For 17 crystals that contain oxygen, the elastic constant C11, Poisson's ratio and transverse speed of sound shown below come from calculations with WC, run in SIESTA 5.4.2.

```
crystal                    C11 (GPa)  Poisson's ratio  transverse speed of sound (km/s)
MgZnO2 (P-4m2)                 205.8           0.3726                             2.949
BaZrO3 (cubic perovskite)      322.9           0.2401                             4.017
ZnO (rock salt)                233.3           0.3271                             2.977
BaTiO3 (cubic perovskite)      309.0           0.2281                             4.343
SrSb2O6 (P-31m)                214.4           0.3033                             2.893
GeO2 (P3_121)                   55.2           0.2928                             2.138
BaO (NiAs type)                123.4           0.3163                             2.290
HfO2 (P4_2/mnm)                286.6           0.3005                             3.366
CuO (P4_2/mmc)                 230.7           0.4491                             1.702
Mg3SO2 (P-3m1)                 221.0           0.2229                             5.014
BaTaO3 (cubic perovskite)      388.5           0.2750                             3.409
Ba2ZrPbO6 (P4/mmm)             243.1           0.2491                             3.386
ZnO (P4_2/mnm)                 151.8           0.3788                             2.560
Zr2N2O (I4/mmm)                187.8           0.3931                             2.919
Sr2ZrPbO6 (P4/mmm)             241.8           0.2688                             3.472
BaLi2O2 (I4_1/amd)             108.5           0.2991                             2.799
ZrO2 (P4_2/nmc)                391.5           0.3099                             3.737
```

- Looking at Poisson's ratio alone, CuO leads with 0.4491, and Mg3SO2 trails with 0.2229.
- Where the transverse speed of sound is higher, the Poisson's ratio is mostly lower.
- The tendency has exceptions, among them MgZnO2 and GeO2. Although the transverse speed of sound of MgZnO2 is higher, at 2.949 km/s against 2.138 km/s, its Poisson's ratio is higher: 0.3726 against 0.2928.